### Volume per atom, elastic constant C33 and Young's modulus for a set of crystals that contain arsenic

This table summarizes volume per atom, elastic constant C33 and Young's modulus of 13 crystals that contain arsenic, as computed at the MACE-MPA-0 level with MACE 0.3.16.

```
crystal	structure	volume per atom (Å³)	C33 (GPa)	Young's modulus (GPa)
ZnPbAsP	P3m1	26.29	22.93	35.50
RbCa4AsO3	P-6m2	24.96	29.74	32.89
KSr2AsCl2	P-6m2	32.22	44.34	28.72
In3SbAs2	P3m1	31.88	79.90	47.89
BaNi2AsP	I4mm	19.29	89.48	82.79
Al2Ga3Bi2As3	R3m	27.60	93.28	52.08
Ga5AsP2N2	I-4m2	17.40	110.95	87.12
Ga2BSbAs2	I-4m2	21.58	114.39	68.07
Ba3Zn3As2TeO14	P321	15.70	149.26	78.10
Al4Ga3As3P4	R3m	21.87	153.26	104.86
CrFeAs	P4/nmm	13.09	200.74	138.06
Al2B2AsPN2	P3m1	12.17	273.94	182.96
Nb6As5P	P-62m	17.16	418.46	261.36
```

We find the lowest elastic constant C33 for ZnPbAsP, 22.93 GPa, and the highest for Nb6As5P, 418.46 GPa. Where the Young's modulus is higher, the elastic constant C33 is usually higher too. An exception is ZnPbAsP, whose Young's modulus of 35.50 GPa exceeds that of KSr2AsCl2 (28.72 GPa), yet whose elastic constant C33 (22.93 GPa) is lower than that of KSr2AsCl2 (44.34 GPa).

As with any such calculation, the results leave open whether all of these crystals can be made. Several exist only on paper.